## Computed band gap and ionisation energy for sheets that contain bismuth

We report here the band gap and ionisation energy of 15 sheets that contain bismuth, as calculated at the HSE06 level in VASP 6.6.1. Structural relaxation had been performed separately, using PBE+D3(BJ), before the properties were calculated.

| crystal | form | band gap (eV) | ionisation energy (eV) |
|---|---|---|---|
| MnBi2Te4 | 2 layers | 0.98 | 4.8 |
| BiSb3Te6 | 2 layers | 0.66 | 4.9 |
| Bi2Te3 | parallel, Te over a deeper Te | 0.88 | 5.2 |
| Bi4Te5Se | 2 layers | 0.83 | 5.3 |
| Bi3SbTe3Se3 | 2 layers | 0.69 | 5.4 |
| Bi2Te2Se | turned 180°, Te over Te | 1.10 | 5.5 |
| Bi2Sb2Te3Se3 | single layer | 1.07 | 5.5 |
| MnBi2Te2Se2 | 2 layers | 1.41 | 5.7 |
| Bi2Se3 | 3 layers | 0.79 | 5.8 |
| Bi4Te3Se3 | single layer | 1.44 | 6.0 |
| Bi2Se2S | single layer | 1.55 | 6.4 |
| BiSbI6 | 2 layers | 2.84 | 6.6 |
| Al2Cu2Bi2S3Cl8 | 2 layers | 2.26 | 7.0 |
| Bi4BrCl3O4 | 2 layers | 3.47 | 8.1 |
| LiBiCl4 | 2 layers | 3.80 | 8.2 |

At 8.2 eV, the ionisation energy of LiBiCl4 is the highest in the set. The lowest value, 4.8 eV, belongs to MnBi2Te4. Broadly speaking, the ionisation energy follows the band gap: where one is larger, the other is usually higher. MnBi2Te4 and Bi3SbTe3Se3 depart from this pattern: with 0.98 eV against 0.69 eV, MnBi2Te4 has the larger band gap, yet its ionisation energy of 4.8 eV is lower than the 5.4 eV found for Bi3SbTe3Se3. The mean ionisation energy is 7.8 eV for the 3 crystals that contain chlorine and 5.6 eV for those that do not.